# Calculated Debye temperature, elastic constant C33, formation energy and longitudinal speed of sound of crystals of space group P3m1

The table below lists the Debye temperature, elastic constant C33, formation energy and longitudinal speed of sound of 11 crystals of space group P3m1, all calculated with PET-MAD-S 1.6+D3(BJ) in UPET.

```
crystal    elastic Debye temperature (K)  C33 (GPa)  formation energy (eV/atom)  longitudinal speed of sound (km/s)
CsRbTiF6                           264.4       46.2                     -3.5870                                3.63
AlCuTe2                            221.6      102.5                     -0.3197                                3.91
In3SbAsP                           227.0      103.4                     -0.2733                                4.00
MgCdHgS3                           202.3       92.8                     -0.9413                                4.01
AlGa2Sb3                           250.2      101.2                     -0.2161                                4.15
BeCdSeS                            282.0      164.0                     -0.7665                                4.57
MgBeHgS3                           266.0      150.6                     -0.9739                                4.58
Zn3CdSeS3                          284.9      134.1                     -0.9408                                4.71
GaInAsN                            322.6      175.9                     -0.1678                                4.92
Al2InP2N                           411.1      219.2                     -0.3898                                6.30
InBPN                              459.1      367.5                     -0.2840                                6.43
```

Crystals with a higher elastic constant C33 tend to have a higher longitudinal speed of sound as well, although the trend is not without exceptions. The trend does not hold for AlCuTe2 and MgCdHgS3. With 102.5 GPa, AlCuTe2 has the higher elastic constant C33 (against 92.8 GPa for MgCdHgS3), but its longitudinal speed of sound is lower: 3.91 km/s against 4.01 km/s. A further exception is found for In3SbAsP and AlGa2Sb3. The elastic constant C33 of In3SbAsP is higher (103.4 GPa against 101.2 GPa), yet its longitudinal speed of sound is lower (4.00 km/s against 4.15 km/s). Of the crystals listed, InBPN has the highest elastic constant C33, 367.5 GPa, and CsRbTiF6 the lowest, 46.2 GPa.